Work function and mean nearest-neighbour distance of films that contain nitrogen

This entry gives work function and mean nearest-neighbour distance for 9 films that contain nitrogen. The values come from PBEsol calculations in Quantum ESPRESSO 7.5.

<table>
<tr><th>crystal</th><th>crystal structure</th><th>film</th><th>work function (eV)</th><th>mean nearest-neighbour distance (Å)</th></tr>
<tr><td>Ta3CN2(010)</td><td>Amm2</td><td>4.5 Å</td><td>4.670</td><td>2.0039</td></tr>
<tr><td>Ti3Nb2N5(001)</td><td>Immm</td><td>7.6 Å</td><td>3.519</td><td>2.0784</td></tr>
<tr><td>HfTiN2(11-20)</td><td>P-6m2</td><td>9.1 Å</td><td>3.914</td><td>2.0789</td></tr>
<tr><td>Y2Sc3N5(100)</td><td>C2/m</td><td>4.7 Å</td><td>3.204</td><td>2.0795</td></tr>
<tr><td>ZrTi2N3(010)</td><td>Immm</td><td>4.4 Å</td><td>2.677</td><td>2.0890</td></tr>
<tr><td>Nb3CN2(100)</td><td>C2/m</td><td>9.4 Å</td><td>3.917</td><td>2.1013</td></tr>
<tr><td>TaNb2N3(010)</td><td>Amm2</td><td>5.9 Å</td><td>4.182</td><td>2.1025</td></tr>
<tr><td>Nb4N3(100)</td><td>I4/mmm</td><td>4.4 Å</td><td>3.288</td><td>2.1345</td></tr>
<tr><td>HfNb2N3(11-20)</td><td>–</td><td>9 Å, Hf at the surface</td><td>4.149</td><td>2.1517</td></tr>
</table>

For mean nearest-neighbour distance, the top value is 2.1517 Å, for HfNb2N3(11-20). The bottom value is 2.0039 Å, for Ta3CN2(010). Mean nearest-neighbour distance says little about work function in this set. No clear pattern shows.